Calculated formation energy, maximum atomic spin moment and volume per atom are tabulated for 11 crystals of space group P4/mbm. Calculations were done with PBE in VASP. The mean atomic mass is given by the chemical formula alone and was not calculated.

```
crystal     formation energy (eV/atom)  max. spin moment of an atom (μB)  mean atomic mass (u)  volume per atom (Å³)
Mg2MnPt5B2                      −0.506                               3.7                 110.1                 13.94
Ta3Co5Si2                       −0.390                               0.1                  89.4                 12.99
LiCo2Sn6                        −0.106                               0.0                  93.0                 19.76
Nb2NiC2                          0.007                               0.0                  53.7                 10.82
Hf3Fe5B2                        −0.461                               0.4                  83.6                 12.18
CrMo2B2                         −0.456                               0.0                  53.1                 10.59
Mg2CoIr5B2                      −0.367                               1.9                 109.0                 12.97
Sr2RuSnO6                       −1.992                               1.4                  49.1                 13.08
Sc2VCo5B2                       −0.478                               0.0                  45.7                 11.25
V2CrB2                          −0.696                               0.0                  35.1                  9.55
Mg2MnIr5B2                      −0.434                               2.9                 108.6                 13.10
```

The mean atomic mass of Mg2MnPt5B2 (110.1 u) is close to that of Mg2CoIr5B2 (109.0 u). Their maximum atomic spin moment, however, is 3.7 μB and 1.9 μB respectively. A tendency is seen: as the mean atomic mass rises, the maximum atomic spin moment mostly rises with it. Compare LiCo2Sn6 (mean atomic mass 93.0 u, maximum atomic spin moment 0.0 μB) with Sr2RuSnO6 (mean atomic mass 49.1 u, maximum atomic spin moment 1.4 μB). LiCo2Sn6 has the higher mean atomic mass, yet the smaller maximum atomic spin moment. Averaged over the 3 crystals that contain magnesium, the maximum atomic spin moment is 2.8 μB. Over the remaining crystals it is 0.2 μB.